This table holds calculated Debye temperature, minimum optical phonon frequency and lattice parameter a for 11 crystals with the antifluorite structure. The calculations used PET-MAD-S 1.6 as implemented in UPET.

| crystal | elastic Debye temperature (K) | min. optical phonon at Γ (cm⁻¹) | a (Å) |
|---|---|---|---|
| Mg2Si | 588.1 | 270.09 | 6.33 |
| Al2Cu | 521.0 | 254.55 | 5.76 |
| Al2Pd | 313.5 | 233.16 | 5.92 |
| Zn2Si | 287.8 | 128.80 | 5.87 |
| Al2Au | 285.6 | 212.91 | 6.03 |
| Al2Pt | 265.3 | 231.75 | 5.91 |
| Zn2Ge | 252.0 | 135.35 | 5.97 |
| Ga2Au | 175.2 | 134.36 | 6.09 |
| Zn2Sn | 154.3 | 112.79 | 6.35 |
| In2Au | 144.5 | 107.94 | 6.57 |
| Ga2Pt | 121.0 | 157.80 | 5.95 |

Where the minimum optical phonon frequency is higher, the Debye temperature is usually higher too. Ga2Pt has a higher minimum optical phonon frequency than Zn2Si (157.80 cm⁻¹ against 128.80 cm⁻¹). Its Debye temperature is nevertheless lower: 121.0 K against 287.8 K. Ga2Pt sits at the bottom in Debye temperature with 121.0 K. Mg2Si sits at the top with 588.1 K.